Crystals of space group P4/nmm: degree of spin polarisation near the Fermi level, density of states near the Fermi level and net spin moment per atom

For 13 crystals of space group P4/nmm, the degree of spin polarisation near the Fermi level, density of states near the Fermi level and net spin moment per atom were computed at the PBE level with VASP. The results are collected in the table.

```
crystal  degree of spin polarisation (%)  DOS within 0.2 eV of the Fermi level (states/eV per atom)  net moment per atom (μB)
SmRuSi                             86.77                                                        2.7                       2.0
SmZnSi                             96.21                                                        2.5                       2.0
NdFeSi                             51.26                                                        1.7                       1.1
Fe2P                               60.92                                                        0.9                       0.9
VMnP                               28.43                                                        0.8                       0.4
FeSbAsS                            38.56                                                        0.6                       0.5
CrSbN                              34.12                                                        0.6                       0.1
NaMnP                              30.52                                                        0.6                       0.5
Mn2As                              46.27                                                        0.5                       1.7
MnAlSn                             13.14                                                        0.5                       0.7
LiMnAs                              5.24                                                        0.5                       0.5
CrBiPO                             20.68                                                        0.4                       0.6
LuFeBiO                            19.36                                                        0.3                       0.7
```

Of all entries, the density of states near the Fermi level is highest for SmRuSi (2.7 states/eV per atom) and lowest for LuFeBiO (0.3 states/eV per atom). The degree of spin polarisation near the Fermi level is mostly higher where the density of states near the Fermi level is higher. Against this trend, the degree of spin polarisation near the Fermi level of VMnP (28.43 %) is lower than that of Mn2As (46.27 %), even though the density of states near the Fermi level of VMnP (0.8 states/eV per atom) is higher than that of Mn2As (0.5 states/eV per atom). Averaged over the 3 crystals that contain silicon, the density of states near the Fermi level is 2.3 states/eV per atom. For the other crystals the average is 0.6 states/eV per atom.

Some of these crystals exist only on paper, and calculations of this kind do not show whether all of them can be made.